**Calculated defect formation energy and gap between filled and empty levels of oxygen vacancies in crystals that contain oxygen**

The table below lists the defect formation energy and gap between filled and empty levels of 12 oxygen vacancies in crystals that contain oxygen, all calculated with r2SCAN in VASP.

```
crystal     crystal structure                                               defect  defect formation energy (eV)  gap between filled and empty levels (eV)
HfO2                   P2_1/c            O vacancy (3-fold site), cell of 23 atoms                          1.18                                     1.334
Zn2CdO3                P6_3mc  O vacancy (next to 3 Cd and 1 Zn), cell of 47 atoms                          2.21                                     0.544
Os3Sn15O14                 Cm           O vacancy (site 6 of 10), cell of 31 atoms                          3.85                                     1.703
ZnCdO2                   P3m1            O vacancy (site 4 of 6), cell of 35 atoms                          4.25                                     0.140
GaInCu2O4               P-3m1  O vacancy (next to 1 Cu and 3 Ga), cell of 31 atoms                          4.86                                     1.045
MgZn2O3                  Pmm2            O vacancy (site 4 of 4), cell of 23 atoms                          5.30                                     1.494
MgGa2O4                  Imma  O vacancy (next to 3 Ga and 1 Mg), cell of 27 atoms                          5.46                                     1.856
KBa4Sb3O               I4/mcm                          O vacancy, cell of 35 atoms                          5.87                                     0.000
LaYNb2O8                   C2            O vacancy (site 1 of 4), cell of 23 atoms                          6.16                                     1.173
Mg5Zn2O7                 C2/m  O vacancy (next to 5 Mg and 1 Zn), cell of 55 atoms                          6.60                                     2.706
YTaO4                   I-4m2   O vacancy (next to 1 Ta and 2 Y), cell of 29 atoms                          6.80                                     0.000
YAlO3                    Pnma            O vacancy (4-fold site), cell of 39 atoms                          7.17                                     2.987
```

A mean gap between filled and empty levels of 2.019 eV for the 3 crystals that contain magnesium compares with 0.992 eV for all the others. Plotting the defect formation energy against the gap between filled and empty levels for these crystals would give a scatter with no clear trend. Energies are quoted for neutral defects, with the pure elements serving as the source and sink of atoms.